In this exercise we work with 16 crystals of two elements, whose mean nearest-neighbour distance, maximum zone-centre phonon frequency without LO shift and minimum optical phonon frequency were computed at the r2SCAN level in the unnamed plane-wave code.

| crystal | mean nearest-neighbour distance (Å) | max. phonon at Γ, no LO shift (cm⁻¹) | min. optical phonon at Γ (cm⁻¹) |
|---|---|---|---|
| CO2 (P6_222) | 1.3841 | 1260.7 | −260.69 |
| HgS (P6_3mc) | 2.5673 | 283.3 | 13.70 |
| CuS (P6_3mc) | 2.2352 | 327.6 | 25.40 |
| BaF2 (Pnma) | 2.6340 | 337.6 | 42.57 |
| Cu2S (P4_32_12) | 2.2732 | 324.0 | 51.33 |
| ZnO (R3m) | 1.9706 | 557.8 | 57.70 |
| LaIn3 (Cu3Au type) | 3.3704 | 141.5 | 67.60 |
| Ta2O5 (C2/c) | 1.8904 | 958.6 | 85.36 |
| SnO2 (P3_221) | 1.9455 | 795.5 | 100.62 |
| ZrCo2 (cubic Laves) | 2.5575 | 303.9 | 113.95 |
| ScNi2 (cubic Laves) | 2.5602 | 330.4 | 121.73 |
| HfRh3 (Cu3Au type) | 2.7686 | 207.8 | 132.30 |
| GeO2 (rutile) | 1.8772 | 855.1 | 167.28 |
| GeO2 (Pbcn) | 1.8663 | 820.7 | 199.33 |
| Al2O3 (C2/m) | 1.7858 | 843.3 | 200.41 |
| MoN (WC type) | 2.1789 | 501.6 | 497.66 |

Reading down the column, CO2 has the highest maximum zone-centre phonon frequency without LO shift, 1260.7 cm⁻¹, and LaIn3 the lowest, 141.5 cm⁻¹. Next, set maximum zone-centre phonon frequency without LO shift against mean nearest-neighbour distance. On the whole, the crystals with a higher maximum zone-centre phonon frequency without LO shift are those with a smaller mean nearest-neighbour distance. BaF2 runs against this trend. Its maximum zone-centre phonon frequency without LO shift is higher than that of Cu2S (337.6 cm⁻¹ against 324.0 cm⁻¹), yet its mean nearest-neighbour distance is larger (2.6340 Å against 2.2732 Å). The 7 crystals that contain oxygen have a mean maximum zone-centre phonon frequency without LO shift of 870.2 cm⁻¹. The others average 306.4 cm⁻¹. Look at the sign of each phonon frequency in the table. A negative sign indicates an imaginary frequency, and this means the structure is unstable in the present form.